Calculated volume per atom and shear modulus for crystals of three elements

I ran 9 crystals of three elements through UPET at the PET-OMAD-S level. The table gives their volume per atom and shear modulus. The mean atomic mass column comes straight from the formula, not from the calculations.

```
crystal            volume per atom (Å³)  mean atomic mass (u)  shear modulus (GPa)
TiSiC2 (Ima2)                     11.65                  25.0                69.78
NbVC2 (Fd-3m)                      9.90                  42.0               155.92
ScTi2B6 (R-3m)                     8.82                  22.8               223.55
TaWMo2 (P2/m)                     15.93                 139.2                89.03
Cd3Pd3P2 (Pm)                     17.27                  89.8                23.37
GePb3Se4 (Pm-3m)                  26.92                 126.3                23.44
Pt4Si3Ge (Pm)                     15.19                 117.2                59.33
LiLuCu2 (Heusler)                 16.32                  77.3                 5.81
PdPtTe4 (P2_1/c)                  23.84                 135.3                19.95
```

For shear modulus, ScTi2B6 is at the top with 223.55 GPa. LiLuCu2 is at the bottom with 5.81 GPa. Crystals with a higher shear modulus mostly have a smaller volume per atom. It's a tendency, not a rule.

LiLuCu2 and GePb3Se4 are a counterexample. With 23.44 GPa against 5.81 GPa, GePb3Se4 has the higher shear modulus. But its volume per atom is larger: 26.92 Å³, against 16.32 Å³ for LiLuCu2. The shear modulus is almost equal for Cd3Pd3P2 (23.37 GPa) and GePb3Se4 (23.44 GPa). The volume per atom is not. It is 17.27 Å³ for Cd3Pd3P2 and 26.92 Å³ for GePb3Se4.